### Tabulated distance to the site's neighbours and density of states near the Fermi level for point defects in crystals that contain tellurium

Each of the 12 point defects in crystals that contain tellurium in the table has been treated with r2SCAN+D3(BJ) in VASP, and the distance to the site's neighbours and density of states near the Fermi level given there are the results of these calculations.

```
crystal      crystal structure                      defect  mean distance to neighbours (Å)  DOS within 0.4 eV of the Fermi level (states/eV per atom)
HfTiTe2Se2                  Pm  Sb-doped, cell of 24 atoms                             2.85                                                      0.284
HfTaTe4                  P-3m1  Ti-doped, cell of 24 atoms                             2.79                                                      0.439
ZrTiPt2Te8                P2/m                    12.5% Bi                             2.77                                                      0.449
Hf2TeSe3                 P-3m1                      25% Nb                             2.69                                                      0.304
Pt4Te3Se3S2               P3m1                      25% Cl                             2.68                                                      0.340
Hf4TeSe7                  P3m1                    4.76% Cl                             2.68                                                      0.216
MoTe2                   P2_1/m                    12.5% As                             2.64                                                      0.356
Pt3TeSe5                  P3m1                      20% Cl                             2.62                                                      0.417
PtTe2                CdI2 type  Se-doped, cell of 27 atoms                             2.60                                                      0.343
TiPtTe2Se2                  Pm   S-doped, cell of 24 atoms                             2.42                                                      0.256
Mo4Te5Se3                   Pm                       20% P                             2.40                                                      0.322
TaNbTe2SeS                P3m1   N-doped, cell of 36 atoms                             2.03                                                      0.674
```

Ordering the crystals by density of states near the Fermi level does not bring any clear order into their values of distance to the site's neighbours. The density of states near the Fermi level ranges from 0.216 states/eV per atom for Hf4TeSe7 with 4.76% Cl to 0.674 states/eV per atom for N-doped TaNbTe2SeS.